## Computed surface energy and work function of films that contain silver

The table summarizes the surface energy and work function computed for 11 films that contain silver, using the PBE method as implemented in GPAW.

| crystal | crystal structure | film | surface energy (J/m²) | work function (eV) |
|---|---|---|---|---|
| CaYAgGe(100) | C2/m | 16.6 Å | 0.62 | 2.892 |
| LiAg(110) | CsCl type | 11.2 Å | 0.61 | 3.516 |
| AgPb(110) | CsCl type | 10.4 Å | 0.41 | 4.022 |
| Al3Ag(111) | Cu3Au type | 9.4 Å | 0.56 | 4.081 |
| Cs2AgF4(001) | I4/mmm | 22.2 Å | 0.06 | 4.170 |
| CoCuAg(010) | P2_1/m | 4.0 Å | 1.59 | 4.215 |
| AgAu(10-10) | R-3m | 5.9 Å | 0.85 | 4.750 |
| Ag3Pd(111) | Cu3Au type | 4.7 Å | 0.90 | 4.761 |
| CoAgAs2(11-20) | P-3m1 | 7.6 Å | 0.76 | 4.776 |
| Ag2Se(001) | P2_12_12_1 | 11.5 Å | 0.26 | 4.847 |
| CuAgF4(001) | P2_1/c | 8.6 Å | 0.11 | 6.933 |

- The work functions range from 2.892 eV for CaYAgGe(100) to 6.933 eV for CuAgF4(001).
- The surface energies are not ordered in any evident manner by the work functions.
- Although the work functions of Cs2AgF4(001) and CoCuAg(010) are almost equal, at 4.170 eV and 4.215 eV, their surface energies differ markedly, at 0.06 J/m² and 1.59 J/m².